Calculated longitudinal speed of sound and density of states near the Fermi level for crystals of space group P-6m2

Calculated with PBEsol in GPAW 26.7.0, the longitudinal speed of sound and density of states near the Fermi level of 11 crystals of space group P-6m2 are listed here.

| crystal | longitudinal speed of sound (km/s) | DOS within 0.2 eV of the Fermi level (states/eV per atom) |
|---|---|---|
| Ag3Pd | 4.192 | 0.36 |
| NbRuGe | 6.001 | 0.50 |
| ZrNb3N4 | 8.430 | 0.21 |
| Al2NiCu | 6.327 | 0.39 |
| NiIrRu2 | 5.968 | 1.05 |
| LaAlGa | 4.975 | 0.64 |
| RuMoGe | 6.112 | 0.37 |
| TiTaSi2 | 5.759 | 0.42 |
| TaRuGe | 5.298 | 0.50 |
| VRuGe | 5.927 | 0.74 |
| Au3Pd | 3.620 | 0.42 |

The highest longitudinal speed of sound is that of ZrNb3N4, at 8.430 km/s, and the lowest is that of Au3Pd, at 3.620 km/s. Knowing the density of states near the Fermi level of a crystal here says little about its longitudinal speed of sound. The longitudinal speed of sound shows no steady trend along VRuGe 5.927 km/s, NbRuGe 6.001 km/s, TaRuGe 5.298 km/s, where a single element is replaced by the next one down its group.